Calculations with PBE, carried out in VASP 6.6.1, provided the substitution energy and change in volume per atom of the 13 lead-doped crystals given in the table.

```
crystal    crystal structure                      defect  substitution energy (eV)  change in volume (%)
CsAl3                  I-4m2  Pb-doped, cell of 24 atoms                      0.15                 2.426
MgCd3               P6_3/mmc  Pb-doped, cell of 24 atoms                      0.38                 2.671
NaAu2            cubic Laves  Pb-doped, cell of 24 atoms                      1.07                 0.639
Al3GaSb4                 R3m  Pb-doped, cell of 32 atoms                      1.17                 2.549
GaIn2P3                 P3m1  Pb-doped, cell of 24 atoms                      1.44                 2.239
Ga2InBP4                P3m1  Pb-doped, cell of 32 atoms                      1.48                 0.933
Al3InAs4               P-43m  Pb-doped, cell of 32 atoms                      1.82                 2.863
AlInCu2S4                I-4  Pb-doped, cell of 32 atoms                      1.88                 5.534
AlNiCuAg               F-43m  Pb-doped, cell of 32 atoms                      2.01                 2.897
Al3CuPt                P-3m1  Pb-doped, cell of 30 atoms                      2.63                 2.820
Li2BrCl               P4/mmm  Pb-doped, cell of 32 atoms                      3.70                15.581
GaAlN2                   R3m  Pb-doped, cell of 28 atoms                      4.40                 4.302
Al5GaN6                 P31m  Pb-doped, cell of 36 atoms                      6.67                 4.062
```

Where the change in volume per atom is larger, the substitution energy is mostly higher too. One deviation from the trend is found when Pb-doped MgCd3 is compared with Pb-doped Ga2InBP4: with a larger change in volume per atom (2.671 % against 0.933 %), Pb-doped MgCd3 nevertheless has a substitution energy that is lower (0.38 eV against 1.48 eV). With 15.581 %, Pb-doped Li2BrCl has the largest change in volume per atom of all crystals in the table, whereas the change in volume per atom of Pb-doped NaAu2 is smallest, at 0.639 %.